Calculated Debye temperature, elastic constant C12 and maximum zone-centre phonon frequency without LO shift of crystals that contain nitrogen

The 8 crystals that contain nitrogen in the table were treated with optB86b-vdW in VASP, and their Debye temperature, elastic constant C12 and maximum zone-centre phonon frequency without LO shift are given as calculated. Unlike the other columns, the mean atomic mass comes from the formula, not from the calculations.

```
crystal            elastic Debye temperature (K)  C12 (GPa)  mean atomic mass (u)  max. phonon at Γ, no LO shift (cm⁻¹)
AlN (zinc blende)                            925        155                    20                                   649
Al4PN3 (P-43m)                               761        118                    23                                   583
Sc2AlN3 (P-3m1)                              913        123                    26                                   698
ScN (rock salt)                              902        103                    29                                   304
YScN2 (P4/mmm)                               726         91                    40                                   526
Sc2InN3 (P-3m1)                              667        108                    41                                   614
GaN (zinc blende)                            610        140                    42                                   530
HfN (rock salt)                              504        247                    96                                   503
```

The lowest Debye temperature, 504 K, belongs to HfN, and the highest, 925 K, to AlN. Ordered by mean atomic mass, the crystals fall roughly into the reverse order of Debye temperature. Compared with Al4PN3, Sc2AlN3 has a higher mean atomic mass (26 u against 23 u) but a higher Debye temperature (913 K against 761 K), contrary to the trend.